This entry gives transverse speed of sound and maximum zone-centre phonon frequency without LO shift for 14 crystals of three elements. The values come from SevenNet-0 calculations in SevenNet.

| crystal | structure | transverse speed of sound (km/s) | max. phonon at Γ, no LO shift (cm⁻¹) |
|---|---|---|---|
| GeSn2Pb | Pmm2 | 1.07 | 182.2 |
| Ta5RuW4 | P4/mmm | 1.56 | 150.9 |
| FeNi2Pt | Pmm2 | 2.01 | 232.0 |
| TaNbCo4 | P-6m2 | 2.15 | 300.1 |
| Al5CuAg | P-6m2 | 2.16 | 311.6 |
| Hf2GeN4 | Pm | 2.36 | 823.3 |
| TaCrO4 | Cmcm | 2.37 | 923.2 |
| In6AsP5 | C222 | 2.41 | 321.5 |
| TiWSi2 | Pmc2_1 | 2.51 | 391.0 |
| LaSbO4 | Cmc2_1 | 3.08 | 731.9 |
| NbRuO4 | P2_1/c | 3.12 | 600.8 |
| CrWSi4 | Cmmm | 3.18 | 425.0 |
| CrMoC2 | P-3m1 | 3.51 | 657.8 |
| MgGeO3 | Pnma | 4.47 | 722.2 |

There is a tendency here. Crystals with a higher maximum zone-centre phonon frequency without LO shift usually have a higher transverse speed of sound. An example that breaks the trend is Hf2GeN4, whose maximum zone-centre phonon frequency without LO shift of 823.3 cm⁻¹ is higher than the 425.0 cm⁻¹ of CrWSi4, but whose transverse speed of sound of 2.36 km/s is lower than the 3.18 km/s of CrWSi4. The maximum zone-centre phonon frequency without LO shift is almost equal for LaSbO4 (731.9 cm⁻¹) and MgGeO3 (722.2 cm⁻¹). The transverse speed of sound is not: 3.08 km/s against 4.47 km/s. The highest transverse speed of sound is that of MgGeO3, at 4.47 km/s. The lowest transverse speed of sound is that of GeSn2Pb, at 1.07 km/s. The 4 crystals that contain oxygen have a mean transverse speed of sound of 3.26 km/s. The others have a mean transverse speed of sound of 2.29 km/s.